The table reports lattice parameter c, minimum direct gap and lattice parameter b for 6 crystals of space group Cm. These values were not measured but calculated, with LDA+U in SIESTA 5.4.2.

| crystal | c (Å) | minimum direct gap (eV) | b (Å) |
|---|---|---|---|
| MgNbVO6 | 6.5797 | 2.648 | 3.61 |
| MgTaVO6 | 6.5710 | 2.580 | 3.62 |
| Ta3SbN4O4 | 6.6996 | 2.188 | 3.85 |
| Ta3NbN4O4 | 6.6520 | 2.174 | 3.83 |
| Ta3VN4O4 | 6.5128 | 1.626 | 3.82 |
| Ta3BiN4O4 | 6.8450 | 1.075 | 3.86 |

The minimum direct gap is largest for MgNbVO6 (2.648 eV) and smallest for Ta3BiN4O4 (1.075 eV). Across the table, a larger lattice parameter b mostly coincides with a smaller minimum direct gap. Counter to the trend, Ta3SbN4O4 shows a minimum direct gap of 2.188 eV, which is larger than the 1.626 eV found for Ta3VN4O4, even though Ta3SbN4O4 has the larger lattice parameter b (3.85 Å against 3.82 Å). The minimum direct gap of Ta3SbN4O4 is 2.188 eV, that of Ta3BiN4O4 is 1.075 eV, although their lattice parameters b are close, at 3.85 Å and 3.86 Å.

Whether all of these crystals can be made is not shown by calculations of this kind, and several exist only on paper.